Density and volume per atom of crystals of space group I-4m2

Table of density and volume per atom, calculated with PBE in VASP, covering 9 crystals of space group I-4m2. The column of mean atomic mass was worked out from the formulae, not calculated.

| crystal | density (g/cm³) | volume per atom (Å³) | mean atomic mass (u) |
|---|---|---|---|
| TiCu2Ag | 8.03 | 14.6 | 70.71 |
| B8Bi3SbAs4 | 6.96 | 16.9 | 70.93 |
| GaIn4Bi5 | 6.72 | 38.9 | 157.39 |
| LiHfFeO4 | 6.26 | 11.6 | 43.61 |
| In5As2N3 | 6.13 | 20.8 | 76.60 |
| WSi2SnO8 | 6.10 | 11.0 | 40.56 |
| AlGa2N3 | 5.07 | 11.4 | 34.74 |
| GaSb2P3 | 4.34 | 25.9 | 67.69 |
| KMg2AsS | 2.16 | 29.9 | 38.94 |

TiCu2Ag has the highest density, at 8.03 g/cm³. KMg2AsS has the lowest, at 2.16 g/cm³. Most crystals with a higher mean atomic mass have a higher density too, but the trend is not strict. The trend fails for GaIn4Bi5 and TiCu2Ag. Although the mean atomic mass of GaIn4Bi5 is higher (157.39 u, against 70.71 u), its density is lower, at 6.72 g/cm³ against 8.03 g/cm³. Volume per atom: 38.9 Å³ for GaIn4Bi5, 14.6 Å³ for TiCu2Ag. The extra room taken by each atom in GaIn4Bi5 outweighs their greater mass, which makes it the less dense crystal.